**Calculated basal-plane product of resistivity and mean free path and lattice parameter a of crystals of space group P4mm that contain ruthenium**

The table lists the basal-plane product of resistivity and mean free path and lattice parameter a of 21 crystals of space group P4mm that contain ruthenium, calculated with r2SCAN in the unnamed plane-wave code.

| crystal | basal-plane product of resistivity and mean free path (×10⁻¹⁶ Ω m²) | a (Å) |
|---|---|---|
| NiRuSi2 | 22.8 | 3.104 |
| Ni2Ru2SiGe | 17.5 | 3.525 |
| Ta2CuRu | 14.0 | 3.208 |
| TaCuRhRu | 13.3 | 3.154 |
| NbCuRhRu | 12.5 | 3.163 |
| HfTaNbRu3 | 12.1 | 3.129 |
| TiAgRuW | 11.9 | 3.097 |
| TaAlRhRu | 11.6 | 3.002 |
| Ti2CuRu | 11.2 | 3.163 |
| TaAlCoRu | 10.9 | 3.079 |
| TiTaNbRu3 | 10.9 | 3.067 |
| IrRuSiGe | 10.6 | 2.897 |
| NbAlRhRu | 10.4 | 3.007 |
| NbGaRhRu | 10.3 | 3.018 |
| TiIrRuGe | 9.5 | 3.151 |
| CuAgIrRu | 8.3 | 2.739 |
| TaNbRu3W | 8.3 | 2.990 |
| AlCuIrRu | 7.8 | 2.875 |
| AlRhRuW | 7.6 | 2.866 |
| TiIrRuW | 7.5 | 3.042 |
| AlRhRuMo | 7.4 | 2.864 |

The basal-plane product of resistivity and mean free path of NiRuSi2, 22.8 ×10⁻¹⁶ Ω m², is the maximum of the set. The minimum, 7.4 ×10⁻¹⁶ Ω m², belongs to AlRhRuMo. Crystals with a larger basal-plane product of resistivity and mean free path tend to have a larger lattice parameter a. For TaAlRhRu and TiIrRuGe the trend does not hold: TaAlRhRu has the larger basal-plane product of resistivity and mean free path (11.6 ×10⁻¹⁶ Ω m², 9.5 ×10⁻¹⁶ Ω m² for TiIrRuGe), and its lattice parameter a of 3.002 Å is smaller than the 3.151 Å of TiIrRuGe. The basal-plane product of resistivity and mean free path averages 17.0 ×10⁻¹⁶ Ω m² over the 3 entries that contain silicon and 10.3 ×10⁻¹⁶ Ω m² over all other entries.